**Computed outward shift of the neighbours and maximum shift of a host atom for tantalum vacancies**

In this section I turn to 11 tantalum vacancies. Their outward shift of the neighbours and maximum shift of a host atom, as listed below, come from calculations with r2SCAN that I carried out in VASP 6.6.1.

```
crystal    crystal structure                                                 defect  mean outward shift of neighbours (Å)  max. shift of a host atom (Å)
Ta3Al5                  Pmmm  Ta vacancy (next to 10 Al and 2 Ta), cell of 31 atoms                                −0.038                           0.11
TaB2                  P6/mmm                           Ta vacancy, cell of 23 atoms                                −0.046                           0.05
Ta2W                  P4/mmm             Ta vacancy (next to 8 W), cell of 23 atoms                                −0.040                           0.04
KTaO3       cubic perovskite                           Ta vacancy, cell of 39 atoms                                 0.105                           0.12
TaIr3             Cu3Au type                           Ta vacancy, cell of 31 atoms                                −0.014                           0.01
LaTa2AlO8                 C2             Ta vacancy (6-fold site), cell of 35 atoms                                 0.664                           1.61
HfTa3C4                Pm-3m                           Ta vacancy, cell of 31 atoms                                 0.067                           0.09
TaMoN2                 P-3m1                           Ta vacancy, cell of 35 atoms                                 0.023                           0.12
TiTaCN                P4/mmm                           Ta vacancy, cell of 31 atoms                                 0.019                           0.13
TaV2             cubic Laves                           Ta vacancy, cell of 23 atoms                                 0.051                           0.08
TaNbN2                 P-3m1                           Ta vacancy, cell of 35 atoms                                 0.088                           0.17
```

A larger outward shift of the neighbours goes, in most cases, with a larger maximum shift of a host atom. Consider the Ta vacancy in HfTa3C4 and the Ta vacancy in TiTaCN. The outward shift of the neighbours is 0.067 Å for the Ta vacancy in HfTa3C4 and 0.019 Å for the Ta vacancy in TiTaCN, so the Ta vacancy in HfTa3C4 has the larger outward shift of the neighbours. Its maximum shift of a host atom, however, is smaller: 0.09 Å, as against 0.13 Å. The largest maximum shift of a host atom in the table belongs to the Ta vacancy in LaTa2AlO8 and the smallest to the Ta vacancy in TaIr3.